### How crystals of space group Pm that contain silver compare in volume per atom, minimum optical phonon frequency, shear modulus and bulk modulus

For 8 crystals of space group Pm that contain silver, we calculated the volume per atom, minimum optical phonon frequency, shear modulus and bulk modulus. The calculations used EAM and were carried out in LAMMPS.

```
crystal   volume per atom (Å³)  min. optical phonon at Γ (cm⁻¹)  shear modulus (GPa)  bulk modulus (GPa)
Ta3AgW4                  16.98                            62.54                95.67               228.8
Ag5Au3                   16.97                            54.73                32.50               115.5
Ag5Pt3                   15.96                            58.51                41.35               134.7
AlCu2Ag                  14.68                            54.36                31.68               117.9
Cu3AgPt2                 13.52                            63.53                43.43               142.8
Cu4AgPt                  13.08                            41.76                29.76               105.0
Co9CuAg2                 12.30                            71.50                45.23               153.2
Co5Cu2Ag                 12.17                            90.95                47.59               141.5
```

At the top of the minimum optical phonon frequency scale sits Co5Cu2Ag, with 90.95 cm⁻¹. At the bottom sits Cu4AgPt, with 41.76 cm⁻¹. As a rule, the shear modulus is higher where the minimum optical phonon frequency is higher. Co9CuAg2 and Ta3AgW4 break the pattern. The minimum optical phonon frequency of Co9CuAg2, 71.50 cm⁻¹, is higher than the 62.54 cm⁻¹ of Ta3AgW4. Even so, its shear modulus is lower: 45.23 GPa against 95.67 GPa.